Each row holds one of 21 crystals of three elements. The columns give density and volume per atom. The values come from calculations with SevenNet-l3i5+D3(BJ) in SevenNet 0.13.0.

| crystal | density (g/cm³) | volume per atom (Å³) |
|---|---|---|
| GaInSb2 (P-4m2) | 5.643 | 31.491 |
| ZnP2O6 (C2/c) | 3.568 | 11.546 |
| ScInN2 (P-4m2) | 5.240 | 14.876 |
| AlInO3 (Cm) | 5.631 | 11.194 |
| CuTe2Cl (P2_1/c) | 5.719 | 25.709 |
| CuScO2 (P6_3/mmc) | 4.593 | 12.700 |
| SiGeO4 (P-6m2) | 2.395 | 19.030 |
| Ca4As2O (I4/mmm) | 3.496 | 22.128 |
| HfGeO4 (I4_1/a) | 8.379 | 10.408 |
| As2Te2Se (R3m) | 6.506 | 24.707 |
| NbAlO4 (P-4m2) | 5.104 | 9.971 |
| GeSnO4 (F-43m) | 2.821 | 25.054 |
| TiSn3O8 (Immm) | 6.160 | 11.951 |
| CdGeAs2 (I-42d) | 5.497 | 25.291 |
| NbNO (I4_1md) | 5.080 | 13.393 |
| RbClO3 (R3m) | 3.147 | 17.826 |
| AlInO3 (C2/m) | 5.267 | 11.969 |
| Si3CO8 (R3m) | 2.040 | 15.215 |
| Al2Cd2Se5 (P-3m1) | 5.107 | 24.339 |
| HfSn3Se8 (P-3m1) | 6.252 | 25.816 |
| Al2CS (R3m) | 2.673 | 15.223 |

Across this table, knowing the volume per atom of a crystal says little about its density. A crystal's density depends only on its mean atomic mass and its volume per atom. The first is divided by the second. Using u and Å³, a factor of 1.6605 yields g/cm³. The volume per atom hardly separates As2Te2Se (24.707 Å³) from GeSnO4 (25.054 Å³). The density does, at 6.506 g/cm³ against 2.821 g/cm³. The density is highest for HfGeO4 (8.379 g/cm³). It is lowest for Si3CO8 (2.040 g/cm³).